## Density and elastic constant C44 for a set of crystals that contain lead

For 8 crystals that contain lead I computed density and elastic constant C44 at the MACE-MPA-0 level in MACE. The table gives the values.

```
crystal                    density (g/cm³)  C44 (GPa)
NbAlPb2O6 (P4/mmm)                   8.173         98
CdPb6Se7 (R-3m)                      7.767         24
ZnBePb2As4 (I-42m)                   6.430         24
Cs4GePb3Br12 (Im-3m)                 4.365          5
BeAg2PbSe4 (I-4)                     6.036         15
PbZrO3 (cubic perovskite)            7.725         59
CaHf2PbO6 (P4/mmm)                   8.255         63
HfAl2PbO6 (P4/mmm)                   8.441        117
```

The largest value of elastic constant C44 in this set, 117 GPa, is that of HfAl2PbO6. The smallest, 5 GPa, is that of Cs4GePb3Br12. As a rule, the density is higher where the elastic constant C44 is higher, though not in every case. An exception is NbAlPb2O6: its elastic constant C44 (98 GPa) is higher than that of CaHf2PbO6 (63 GPa), yet its density (8.173 g/cm³) is lower than that of CaHf2PbO6 (8.255 g/cm³). The 4 crystals that contain oxygen have a mean elastic constant C44 of 84 GPa. The others have a mean of 17 GPa.